## Longitudinal speed of sound, elastic constant C11 and Debye temperature, computed for crystals that contain aluminium

This table covers 14 crystals that contain aluminium. Their longitudinal speed of sound, elastic constant C11 and Debye temperature were calculated with SevenNet-0 using SevenNet 0.13.0.

<table>
<tr><th>crystal</th><th>structure</th><th>longitudinal speed of sound (km/s)</th><th>C11 (GPa)</th><th>elastic Debye temperature (K)</th></tr>
<tr><td>Al2InB3N6</td><td>P3m1</td><td>8.22</td><td>270</td><td>673.50</td></tr>
<tr><td>La3Al2FeO9</td><td>P4/mmm</td><td>6.96</td><td>307</td><td>572.82</td></tr>
<tr><td>Al2GaInO6</td><td>R32</td><td>7.38</td><td>323</td><td>570.38</td></tr>
<tr><td>YAl2InN4</td><td>P-42m</td><td>6.86</td><td>192</td><td>483.39</td></tr>
<tr><td>AlInB2N4</td><td>P3m1</td><td>6.85</td><td>203</td><td>446.06</td></tr>
<tr><td>Al2CoRh</td><td>P4/mmm</td><td>6.03</td><td>236</td><td>392.28</td></tr>
<tr><td>Al4CoAgRu2</td><td>R-3m</td><td>5.65</td><td>243</td><td>364.18</td></tr>
<tr><td>AlNi</td><td>CsCl type</td><td>6.09</td><td>190</td><td>359.43</td></tr>
<tr><td>Al2CoCu</td><td>P4/mmm</td><td>5.46</td><td>170</td><td>354.25</td></tr>
<tr><td>Al5CuAg</td><td>P-6m2</td><td>5.06</td><td>106</td><td>288.40</td></tr>
<tr><td>NbAlCoIr</td><td>P4mm</td><td>5.58</td><td>315</td><td>279.21</td></tr>
<tr><td>AlRu2Mo</td><td>P4/mmm</td><td>5.76</td><td>312</td><td>278.60</td></tr>
<tr><td>ZnAl3</td><td>P6_3/mmc</td><td>4.73</td><td>95</td><td>256.87</td></tr>
<tr><td>LiAlSe2</td><td>R3m</td><td>3.96</td><td>67</td><td>248.24</td></tr>
</table>

Crystals with a higher longitudinal speed of sound tend to have a higher Debye temperature as well. Against the trend, AlRu2Mo combines a higher longitudinal speed of sound than Al2CoCu (5.76 km/s versus 5.46 km/s) with a lower Debye temperature (278.60 K versus 354.25 K). The 4 crystals that contain indium have a mean Debye temperature of 543.33 K. The others average 339.43 K.